# Ionisation energy and minimum direct gap for a set of films with (100) faces that contain nitrogen

We calculate the ionisation energy and minimum direct gap of 10 films with (100) faces that contain nitrogen. We use LDA and run the calculations in SIESTA. The table below shows the results. All structures are first relaxed with PBEsol. Only then do we compute the values.

| crystal | crystal structure | film | ionisation energy (eV) | minimum direct gap (eV) |
|---|---|---|---|---|
| Si2CN4(100) | Aea2 | 8.3 Å | 6.753 | 3.6 |
| AlNO4(100) | P2_1 | 7.8 Å | 8.207 | 2.1 |
| In3AsN2(100) | Imm2 | 3.7 Å | 5.343 | 1.8 |
| ZnGeN2(100) | Pna2_1 | 5.4 Å | 5.845 | 1.7 |
| Ga3AsN2(100) | Imm2 | 6.9 Å | 5.431 | 1.5 |
| MgGeN2(100) | Pna2_1 | 8.2 Å | 4.951 | 1.4 |
| InAlN2(100) | Pna2_1 | 11.4 Å | 5.532 | 1.3 |
| Y2Sc3N5(100) | C2/m | 19.0 Å | 2.935 | 0.4 |
| Sc3In2N5(100) | C2/m | 14.0 Å | 3.909 | 0.4 |
| Mg2SiSnN4(100) | I-4 | 11.8 Å | 5.315 | 0.2 |

The ionisation energy of AlNO4(100) is 8.207 eV. This is the highest value here. The lowest value belongs to Y2Sc3N5(100), at 2.935 eV. Crystals with a larger minimum direct gap mostly have a higher ionisation energy as well. InAlN2(100) has a minimum direct gap of 1.3 eV and an ionisation energy of 5.532 eV. In3AsN2(100) has a larger minimum direct gap, 1.8 eV. Its ionisation energy, 5.343 eV, is nonetheless lower. This pair goes against the trend.